This table holds density, formation energy and volume per atom of 11 crystals that contain selenium, each computed with MACE-MPA-0 using MACE 0.3.16.

```
crystal             density (g/cm³)  formation energy (eV/atom)  volume per atom (Å³)
CaMgSe2 (C2/m)                 3.24                       −1.55                 28.48
Sr3GeSe (P3m1)                 3.82                       −0.87                 36.00
SrMgSe2 (P4/mmm)               4.17                       −1.51                 26.86
Sc2GeSe4 (I-4m2)               4.74                       −1.20                 23.95
MgZn4CdSe6 (C2)                4.78                       −0.79                 25.27
Ge2BiSbSe5 (Cm)                5.55                       −0.25                 28.96
Ge3Sn2Se5 (C2/m)               5.75                       −0.30                 24.56
CuGe4Te2Se3 (I4mm)             5.90                       −0.11                 23.83
Ni3Se2S (Cmcm)                 5.95                       −0.24                 17.04
GaTlSe2 (I4/mcm)               6.40                       −0.58                 28.00
ZnHg3Se2S2 (Cm)                6.80                       −0.30                 27.16
```

ZnHg3Se2S2 has the highest density (6.80 g/cm³), CaMgSe2 the lowest (3.24 g/cm³). Crystals with a higher formation energy mostly have a higher density. Not every pair follows this. For Ge2BiSbSe5 the formation energy is −0.25 eV/atom, for GaTlSe2 it is −0.58 eV/atom, yet the density of Ge2BiSbSe5, at 5.55 g/cm³, is lower than the 6.40 g/cm³ of GaTlSe2. Mean density: 4.06 g/cm³ for the 3 crystals that contain magnesium, 5.61 g/cm³ for the rest.